Entries: 10 crystals that contain indium. Columns: formation energy and Poisson's ratio, as calculated with PBE+D3(BJ) in GPAW.

| crystal | structure | formation energy (eV/atom) | Poisson's ratio |
|---|---|---|---|
| GaIn3P4 | P-43m | -0.24 | 0.2853 |
| InTe | C2/m | -0.27 | 0.2651 |
| InTe | R3m | -0.27 | 0.2584 |
| GaInSeS | P-3m1 | -0.55 | 0.2603 |
| In2PBr | Pmn2_1 | -0.33 | 0.2732 |
| In2TeSe | R3m | -0.37 | 0.2751 |
| InTe | P-6m2 | -0.27 | 0.2582 |
| In2SeS | P-3m1 | -0.54 | 0.2754 |
| GaInSe2 | P-6m2 | -0.51 | 0.2604 |
| Ga2In2TeSe3 | Pm | -0.44 | 0.2440 |

No clear link between the formation energy and the Poisson's ratio is visible here.